The table lists the maximum shift of a host atom and defect formation energy of 12 point defects in crystals that contain tellurium, calculated with rev-vdW-DF2 in VASP 6.6.1.

| crystal | crystal structure | defect | max. shift of a host atom (Å) | defect formation energy (eV) |
|---|---|---|---|---|
| Pt3TeSe4S | Cm | Te-on-Se antisite (site 4 of 4), cell of 27 atoms | 0.038 | 0.3 |
| PbBi2Te4 | R3m | Bi-on-Pb antisite, cell of 28 atoms | 0.085 | 0.5 |
| WMo3Te6Se2 | Pmm2 | H interstitial, cell of 25 atoms | 0.070 | 0.5 |
| W2Mo2Te3Se5 | Cm | Te-on-Se antisite (site 1 of 5), cell of 24 atoms | 0.081 | 0.8 |
| NbWTeS3 | P3m1 | W-on-Nb antisite, +0.8% biaxial strain in the (0001) plane, cell of 24 atoms | 0.042 | 0.8 |
| Sb4Te5Se | C2/m | H interstitial, cell of 31 atoms | 0.156 | 1.2 |
| TiWTe2Se2 | P3m1 | W-on-Ti antisite, cell of 24 atoms | 0.052 | 2.0 |
| TaWTe4 | P-6m2 | W vacancy, cell of 23 atoms | 0.151 | 2.2 |
| MoTeSe | P-6m2 | Te vacancy, cell of 23 atoms | 0.129 | 2.3 |
| TaWTe2Se2 | P3m1 | Ta interstitial, cell of 25 atoms | 1.915 | 2.9 |
| TiMoTe2S2 | P3m1 | Ti vacancy, cell of 23 atoms | 0.146 | 3.4 |
| W3MoTe4Se4 | P3m1 | W-on-Te antisite (site 2 of 4), cell of 36 atoms | 0.184 | 4.1 |

Of all entries, the Ta interstitial in TaWTe2Se2 has the largest maximum shift of a host atom, at 1.915 Å, and the Te-on-Se antisite in Pt3TeSe4S the smallest, at 0.038 Å. The maximum shift of a host atom and the defect formation energy largely increase together: the higher the defect formation energy, the larger the maximum shift of a host atom in most cases. One deviation is found for the W-on-Ti antisite in TiWTe2Se2 and the Bi-on-Pb antisite in PbBi2Te4. The defect formation energy is 2.0 eV for the W-on-Ti antisite in TiWTe2Se2 and 0.5 eV for the Bi-on-Pb antisite in PbBi2Te4, while the maximum shift of a host atom is 0.052 Å and 0.085 Å, so the maximum shift of a host atom of the W-on-Ti antisite in TiWTe2Se2 is smaller despite its higher defect formation energy. The defects are neutral, and their energies are given for atoms exchanged with the pure elements.